Density and mean nearest-neighbour distance of crystals of space group Pmm2 that contain phosphorus

For 7 crystals of space group Pmm2 that contain phosphorus, the density and mean nearest-neighbour distance were computed at the PET-OMat-S level in UPET and are listed here.

| crystal | density (g/cm³) | mean nearest-neighbour distance (Å) |
|---|---|---|
| Ga4SbAs2P | 4.935 | 2.4655 |
| AlGaIn2SbP3 | 4.380 | 2.4944 |
| Al4SbAs2P | 3.497 | 2.4872 |
| Ta3NbP4 | 9.849 | 2.5433 |
| Al3InAsP3 | 3.312 | 2.4281 |
| Ga2In2Sb3P | 5.190 | 2.6577 |
| In4SbAs2P | 5.202 | 2.6577 |

In most cases, the crystals with the higher density also showed the larger mean nearest-neighbour distance. The trend did not hold for Ta3NbP4 and Ga2In2Sb3P: Ta3NbP4 had the higher density (9.849 g/cm³, against 5.190 g/cm³ for Ga2In2Sb3P), but its mean nearest-neighbour distance, 2.5433 Å, was smaller than that of Ga2In2Sb3P, 2.6577 Å. We split the table into the 3 crystals that contain aluminium and the rest. Their mean densities were 3.730 g/cm³ and 6.294 g/cm³. Along Al4SbAs2P 3.497 g/cm³, Ga4SbAs2P 4.935 g/cm³, In4SbAs2P 5.202 g/cm³, with one element stepping down its group, each step raised the density. The highest density in the table was found for Ta3NbP4, at 9.849 g/cm³. The lowest density was that of Al3InAsP3, at 3.312 g/cm³.